## Table of calculated formation energy and mean nearest-neighbour distance for crystals of space group Cm

The table below lists the formation energy and mean nearest-neighbour distance of 12 crystals of space group Cm, calculated with rev-vdW-DF2 in VASP. Mean atomic masses are included for reference. They follow from the formula and are not outputs of the calculations.

```
crystal    formation energy (eV/atom)  mean nearest-neighbour distance (Å)  mean atomic mass (u)
Pt4TeSe7                      -0.3700                                2.552                   122
GaTlTeSe                      -0.2402                                2.614                   120
Re2Se3S                       -0.3497                                2.445                   107
Ta2W4CN5                      -0.6031                                2.191                    98
Sn4Se5S3                      -0.3939                                2.667                    80
In3Ag5O4                      -0.3343                                2.107                    79
HfPtSnS6                      -0.8804                                2.471                    76
GaIn7S8                       -0.6080                                2.505                    71
Cu3PbO4                       -0.7099                                1.972                    58
Mg2GePbO4                     -1.9689                                2.019                    49
Co3BrCl5                      -0.6479                                2.421                    48
Mg2CuGeO4                     -1.8692                                2.022                    31
```

Crystals with a higher formation energy tend to have a higher mean atomic mass as well, although the relation is not strict. The tendency does not hold for In3Ag5O4 and Pt4TeSe7: with -0.3343 eV/atom the formation energy of In3Ag5O4 is higher than the -0.3700 eV/atom of Pt4TeSe7, while the mean atomic mass of In3Ag5O4, 79 u, is lower than that of Pt4TeSe7, 122 u. Another exception is found for Co3BrCl5 and HfPtSnS6. Although Co3BrCl5 has the higher formation energy, at -0.6479 eV/atom against -0.8804 eV/atom, its mean atomic mass of 48 u is lower than the 76 u obtained for HfPtSnS6. Dividing the table into the 4 crystals that contain oxygen and the remainder gives mean formation energies of -1.2206 eV/atom and -0.5116 eV/atom, respectively.